### Table of density, linear thermal expansion coefficient at 300 K and heat capacity at 300 K: crystals of space group Fm-3m

For 12 crystals of space group Fm-3m, density, linear thermal expansion coefficient at 300 K and heat capacity at 300 K were calculated with PET-OMAD-S in UPET, and the table gives the results.

\begin{tabular}{lrrr}
\hline
crystal & density (g/cm³) & linear thermal expansion at 300 K (×10⁻⁶/K) & isobaric heat capacity at 300 K (J/(K·mol of atoms)) \\
\hline
NbW3 & 16.62 & 5.06 & 23.8 \\
W3Mo & 17.22 & 5.22 & 23.8 \\
TaMo3 & 12.32 & 5.23 & 23.5 \\
NbMo3 & 10.01 & 5.28 & 23.4 \\
WMo3 & 12.69 & 5.32 & 23.5 \\
CrW3 & 17.04 & 5.52 & 23.7 \\
Sc6InSnC2 & 4.83 & 7.64 & 21.8 \\
V3W & 10.27 & 7.69 & 23.4 \\
Ba2TiNbO6 & 6.49 & 8.65 & 20.7 \\
Ba2ZnTeO6 & 6.84 & 13.76 & 21.5 \\
LaYSn6 & 7.54 & 17.43 & 25.3 \\
RbKMg2F6 & 3.65 & 19.02 & 22.4 \\
\hline
\end{tabular}

Broadly, density falls as linear thermal expansion coefficient at 300 K rises. The tendency fails for CrW3 and TaMo3: linear thermal expansion coefficient at 300 K 5.52 ×10⁻⁶/K against 5.23 ×10⁻⁶/K, density 17.04 g/cm³ against 12.32 g/cm³. The crystal with the larger linear thermal expansion coefficient at 300 K, CrW3, has the higher density. The highest density is that of W3Mo, at 17.22 g/cm³, and the lowest is that of RbKMg2F6, at 3.65 g/cm³. The density averages 14.77 g/cm³ among the 5 crystals that contain tungsten and 7.38 g/cm³ among the rest. With linear thermal expansion coefficient at 300 K 5.22 ×10⁻⁶/K for W3Mo and 5.28 ×10⁻⁶/K for NbMo3, the two are close, yet their densities differ clearly: 17.22 g/cm³ against 10.01 g/cm³.